Table of entropy at 298 K and shear modulus for crystals of space group Cmcm

For 11 crystals of space group Cmcm I ran r2SCAN calculations in VASP 6.6.1. The table shows the resulting entropy at 298 K and shear modulus.

```
crystal  entropy at 298 K (J/(K·mol of atoms))  shear modulus (GPa)
Sn                                        44.1                 20.3
HfSi                                      27.0                100.2
NbSi                                      24.1                106.2
ZrSi                                      23.8                 96.6
CdSO4                                     20.4                 29.6
TiSi                                      20.2                 97.1
Si                                        19.7                 52.9
VInO4                                     19.0                 45.8
ScVO4                                     17.4                 51.5
VGaO4                                     16.4                 63.1
MgSO4                                     14.2                 58.1
```

The shear modulus ranges from 20.3 GPa for Sn up to 106.2 GPa for NbSi. For these entries the shear modulus and the entropy at 298 K look unrelated, at least without a clear trend one way or the other. In the series TiSi 97.1 GPa, ZrSi 96.6 GPa, HfSi 100.2 GPa, where only one element changes down a group, the shear modulus goes up at some steps and down at others. Taking only the 5 crystals that contain silicon, the average shear modulus is 90.6 GPa. The remaining crystals average 44.7 GPa.